**Reading a table of crystals of space group P-43m: band gap, formation energy and lattice parameter a**

Consider the following 10 crystals of space group P-43m. Their band gap, formation energy and lattice parameter a were calculated using the unnamed code at the r2SCAN+D3(BJ)-ATM level, and the results are given in the table.

```json
[
  {"crystal": "In4Bi3Sb", "band gap (eV)": 0.00, "formation energy (eV/atom)": -0.090, "a (Å)": 6.6760},
  {"crystal": "Hg4Te3Se", "band gap (eV)": 0.00, "formation energy (eV/atom)": -0.188, "a (Å)": 6.4479},
  {"crystal": "Hg4TeSe3", "band gap (eV)": 0.00, "formation energy (eV/atom)": -0.221, "a (Å)": 6.2556},
  {"crystal": "In4SbAs3", "band gap (eV)": 0.00, "formation energy (eV/atom)": -0.313, "a (Å)": 6.1984},
  {"crystal": "In4SbP3", "band gap (eV)": 0.38, "formation energy (eV/atom)": -0.284, "a (Å)": 6.0462},
  {"crystal": "Zn3CdS4", "band gap (eV)": 2.34, "formation energy (eV/atom)": -0.971, "a (Å)": 5.4911},
  {"crystal": "TaCu3S4", "band gap (eV)": 2.09, "formation energy (eV/atom)": -0.757, "a (Å)": 5.4532},
  {"crystal": "In4SbN3", "band gap (eV)": 0.00, "formation energy (eV/atom)": 0.201, "a (Å)": 5.3758},
  {"crystal": "VCu3S4", "band gap (eV)": 1.20, "formation energy (eV/atom)": -0.754, "a (Å)": 5.3393},
  {"crystal": "Zn3BeS4", "band gap (eV)": 3.45, "formation energy (eV/atom)": -1.076, "a (Å)": 5.2407}
]
```

No crystal in the table exceeds the lattice parameter a of In4Bi3Sb, which is 6.6760 Å, and none falls below that of Zn3BeS4, which is 5.2407 Å. The lattice parameter a and the band gap broadly move in opposite directions: the crystals with a larger lattice parameter a are, for the most part, those with a smaller band gap. This does not hold for every pair. Although the lattice parameter a of In4SbP3 (6.0462 Å) is larger than that of In4SbN3 (5.3758 Å), the band gap of In4SbP3 is larger: 0.38 eV against 0.00 eV. Likewise, Zn3CdS4 has a larger lattice parameter a than VCu3S4 (5.4911 Å and 5.3393 Å respectively), while its band gap is larger (2.34 eV and 1.20 eV). Of the crystals listed, 4 contain sulfur. Their mean lattice parameter a is 5.3811 Å, against 6.1666 Å for the others.